**Films with (110) faces, computed mean nearest-neighbour distance, surface energy and minimum direct gap**

For 13 films with (110) faces, the mean nearest-neighbour distance, surface energy and minimum direct gap were calculated in VASP 6.6.1 with PBE. The results are tabulated here.

```
crystal         crystal structure    film  mean nearest-neighbour distance (Å)  surface energy (J/m²)  minimum direct gap (eV)
SiO2(110)                     I-4  18.8 Å                                 1.61                  1.590                    3.795
AlN(110)              zinc blende   4.7 Å                                 1.83                  2.322                    2.104
In2Ge2O7(110)                C2/m  15.9 Å                                 1.84                  0.765                    1.646
LiZnN(110)           half-Heusler  10.4 Å                                 2.07                  1.003                    0.536
AgGaS2(110)                 I-42d  10.2 Å                                 2.33                  0.330                    1.623
AlAs(110)             zinc blende   6.1 Å                                 2.47                  0.758                    0.588
InP(110)              zinc blende  10.4 Å                                 2.56                  0.587                    1.051
InAs(110)             zinc blende   8.7 Å                                 2.66                  0.439                    0.789
AlSb(110)             zinc blende  13.2 Å                                 2.69                  0.546                    1.277
Pb2SeS(110)                P4/mmm   6.1 Å                                 2.75                  0.112                    1.473
CsRbSnBr6(110)              F-43m  11.8 Å                                 2.89                  0.067                    1.516
PbSe(110)               rock salt  13.1 Å                                 2.91                  0.285                    0.966
Na2Te(110)           antifluorite   7.8 Å                                 3.10                  0.273                    2.010
```

Where the mean nearest-neighbour distance is larger, the surface energy is usually lower. InP(110) has a larger mean nearest-neighbour distance than AgGaS2(110) (2.56 Å against 2.33 Å). Its surface energy is nevertheless higher: 0.587 J/m² against 0.330 J/m².